Calculated formation energy, band gap on the k-point mesh and maximum atomic spin moment for 16 crystals that contain cobalt follow. Method: PBE+U, program: VASP. A gap below 0.1 eV counts as zero. Mean atomic mass follows directly from composition and needs no calculation.

```
crystal       structure  formation energy (eV/atom)  gap on the k-point mesh (eV)  mean atomic mass (u)  max. spin moment of an atom (μB)
K2NaCoF6         I4/mmm                      −2.791                           2.2                  27.4                              3.27
KInCoF6            Imma                      −2.736                           2.4                  36.3                              2.80
AlCoAgF6           P321                      −2.715                           2.3                  34.2                              2.81
BaLa2Co2O7         Cmcm                      −2.705                           0.9                  53.8                              2.91
Cs2KCoF5         P4/mbm                      −2.653                           3.2                  51.0                              2.73
Ba5Cr4CoO14       P-3m1                      −2.548                           0.0                  49.1                              2.85
Ba3CoRuO6          C2/c                      −2.344                           0.3                  60.7                              2.69
Na2V3CoO10           Pm                      −2.141                           1.1                  26.1                              2.89
CoAg2SiO4            Pc                      −1.648                           0.5                  45.8                              2.70
Na3Co2BiO6         C2/m                      −1.610                           0.5                  41.0                              2.72
NaLuCo6O8           R-3                      −1.606                           1.0                  42.5                              2.61
CoSbO3             Pnma                      −1.464                           0.0                  45.7                              2.68
Co2Cu3Ag8O10         Cm                      −0.613                           0.0                  57.9                              1.91
GdCo9Si4         I4/mcm                      −0.482                           0.0                  57.1                              6.93
Gd2In8Co         P4/mmm                      −0.309                           0.0                 117.5                              6.94
Gd5In11Co6         Cmmm                      −0.267                           0.0                 109.2                              6.97
```

Band gap on the k-point mesh and formation energy tend to move in opposite directions: where band gap on the k-point mesh is larger, formation energy is usually lower. NaLuCo6O8 and Ba5Cr4CoO14 break the pattern. Band gap on the k-point mesh: 1.0 eV for NaLuCo6O8, 0.0 eV for Ba5Cr4CoO14. Formation energy: −1.606 eV/atom for NaLuCo6O8, −2.548 eV/atom for Ba5Cr4CoO14, so the formation energy of NaLuCo6O8 is higher.

Not all of these crystals are known to be makeable. Some are purely hypothetical, and these calculations cannot tell which can be made.